Elastic constant C44, phonon-limited resistivity at 300 K and shear modulus across crystals of three elements

Below are 12 crystals of three elements with their elastic constant C44, phonon-limited resistivity at 300 K and shear modulus, all computed at the PBEsol level using the unnamed code.

```
crystal            C44 (GPa)  resistivity from phonons at 300 K (μΩ cm)  shear modulus (GPa)
V2W3C5 (P-6m2)         203.6                                       42.1                  220
Ir3Ru3W2 (P-6m2)       202.7                                       10.9                  225
Nb2AlN (P6_3/mmc)      156.5                                       35.1                  118
NbAl5Ni4 (P4/mmm)      125.7                                       12.8                   80
HfTaC2 (P-3m1)         124.0                                       33.3                  170
NbWMo2 (F-43m)          98.8                                        5.8                  118
Ni6Cu2C (Fm-3m)         93.5                                        6.9                   76
Ti3Zn2W (P4/mmm)        79.0                                       36.2                   61
TiCu4Ir (F-43m)         65.6                                       42.6                   75
InCu4Ag (F-43m)         53.8                                        7.9                   44
SrGa3Pt (I4mm)          35.1                                       18.9                   32
AuPdSn4 (P4/mmm)         4.4                                       15.6                    9
```

- On the whole, entries whose elastic constant C44 is higher also show a higher shear modulus.
- Despite an elastic constant C44 of 156.5 GPa, higher than the 124.0 GPa of HfTaC2, Nb2AlN has a shear modulus of 118 GPa, which is lower than the 170 GPa of HfTaC2.
- The 4 crystals that contain tungsten have a mean elastic constant C44 of 146.0 GPa, the others 82.3 GPa.
- Of all entries, V2W3C5 has the highest elastic constant C44, at 203.6 GPa, and AuPdSn4 the lowest, at 4.4 GPa.
- NbAl5Ni4 and HfTaC2 have nearly the same elastic constant C44 (125.7 GPa and 124.0 GPa) but clearly different shear moduli (80 GPa and 170 GPa).